Calculated ionisation energy and band gap of films that contain nitrogen

For 6 films that contain nitrogen, the ionisation energy and band gap given in the table were obtained from PBEsol+D3(BJ) calculations performed with GPAW. Structural relaxation preceded these calculations and was done with r2SCAN.

| crystal | crystal structure | film | ionisation energy (eV) | band gap (eV) |
|---|---|---|---|---|
| NaNO2(010) | Imm2 | 5.4 Å | 6.358 | 2.514 |
| AlBN2(11-20) | P3m1 | 7.1 Å | 5.019 | 2.546 |
| AlN(10-10) | P6_3/mmc | 17.2 Å | 4.603 | 1.892 |
| Ga2AsN(11-20) | P3m1 | 3.6 Å | 5.341 | 2.109 |
| AlGaInN3(100) | P2_1 | 9.8 Å | 5.436 | 1.339 |
| Ge2SnN4(010) | P2_1/m | 8.0 Å | 5.794 | 0.252 |

No systematic connection between the ionisation energy and the band gap is apparent in these data. For the 3 crystals that contain aluminium, the mean ionisation energy amounts to 5.019 eV, whereas the other crystals have a mean of 5.831 eV.